# Calculated surface energy and density of states near the Fermi level of films that contain tungsten

Here you find 9 films that contain tungsten with their surface energy and density of states near the Fermi level, all calculated with LDA using VASP.

```
crystal,crystal structure,film,surface energy (J/m²),DOS within 0.2 eV of the Fermi level (states/eV per atom)
Nb2W2Mo(100),C2/m,19.4 Å,3.10,0.580
NbWCN(010),Cm,8.7 Å,3.78,0.524
TaW5(100),P2/m,10.9 Å,4.12,0.780
WMoN2(100),Pnnm,9.8 Å,2.49,0.470
HfWN2(11-20),P-6m2,5.8 Å,2.88,0.620
NbW(100),Cmmm,6.4 Å,3.88,1.806
WP2(010),Cmc2_1,16.6 Å,1.82,0.325
IrWO4(010),Cmmm,9.9 Å,1.33,0.430
NbW2CN2(11-20),P-6m2,7.2 Å,3.44,0.460
```

The highest surface energy in the table belongs to TaW5(100) (4.12 J/m²), the lowest to IrWO4(010) (1.33 J/m²). Crystals with a higher density of states near the Fermi level mostly have a higher surface energy as well. There are exceptions, such as HfWN2(11-20) and NbWCN(010): HfWN2(11-20) has the higher density of states near the Fermi level (0.620 states/eV per atom against 0.524 states/eV per atom), yet its surface energy is lower (2.88 J/m² against 3.78 J/m²). Averaged over the 4 crystals that contain niobium, the surface energy is 3.55 J/m², against 2.53 J/m² for the rest.